## Computed values: density of states near the Fermi level and density of crystals that contain tungsten

Each row is one of 10 crystals that contain tungsten. The density of states near the Fermi level and density come from calculations with PW91. The program was SIESTA.

| crystal | structure | DOS within 0.2 eV of the Fermi level (states/eV per atom) | density (g/cm³) |
|---|---|---|---|
| VWO5 | I4mm | 0.3 | 4.5 |
| NbWO5 | I4mm | 0.3 | 4.6 |
| WClO2 | P4/mmm | 0.4 | 5.8 |
| TiWSi4 | F222 | 0.3 | 6.8 |
| RuWO4 | Cmmm | 0.5 | 8.7 |
| IrWO4 | Cmmm | 0.3 | 10.8 |
| HfNb2WN2 | P4mm | 0.8 | 11.8 |
| WN | WC type | 0.5 | 15.8 |
| WN | NiAs type | 0.4 | 16.0 |
| Ta7W | P2/m | 1.2 | 16.8 |

The highest density belongs to Ta7W, with 16.8 g/cm³. The lowest density belongs to VWO5, with 4.5 g/cm³. Here density of states near the Fermi level and density mostly rise together. A higher density of states near the Fermi level usually comes with a higher density.

Compare WClO2 and IrWO4. WClO2 has the higher density of states near the Fermi level, 0.4 states/eV per atom against 0.3 states/eV per atom. But its density, 5.8 g/cm³, is lower than the 10.8 g/cm³ of IrWO4. 5 crystals in the table contain oxygen. Their mean density is 6.9 g/cm³. The rest average 13.4 g/cm³.